Calculated values of densities of states near the Fermi level for crystals that contain molybdenum

Calculations with RPBE in SIESTA 5.4.2 were made for 10 crystals that contain molybdenum, and the densities of states near the Fermi level obtained from them are listed below. The calculations started from structures that had already been relaxed with PBEsol. The mean atomic mass was derived from the formula of each crystal rather than from the calculations. Not all of these crystals were necessarily possible to make. The calculations did not decide this, and some existed only on paper.

| crystal | structure | mean atomic mass (u) | DOS within 0.2 eV of the Fermi level (states/eV per atom) |
|---|---|---|---|
| ZrTiMoN3 | I4mm | 46.2 | 0.49 |
| Sr2NiMoS6 | Fm-3m | 52.2 | 0.69 |
| WMoSi4 | C2/m | 65.4 | 0.08 |
| Sr2NiMoSe6 | Fm-3m | 80.4 | 0.78 |
| WMo3N2 | Imm2 | 83.3 | 0.54 |
| ZrMo2 | cubic Laves | 94.4 | 0.54 |
| NbMo2 | Fmmm | 94.9 | 0.52 |
| NbMo5 | Cmmm | 95.4 | 0.55 |
| TaNbMo6 | P4/mmm | 106.2 | 0.75 |
| W3Mo2 | Fmmm | 148.7 | 0.49 |

The values of the mean atomic mass were scattered without a clear pattern when set against the density of states near the Fermi level. For the 3 crystals that contain tungsten, the mean density of states near the Fermi level was 0.37 states/eV per atom. For the rest of the table it was 0.62 states/eV per atom.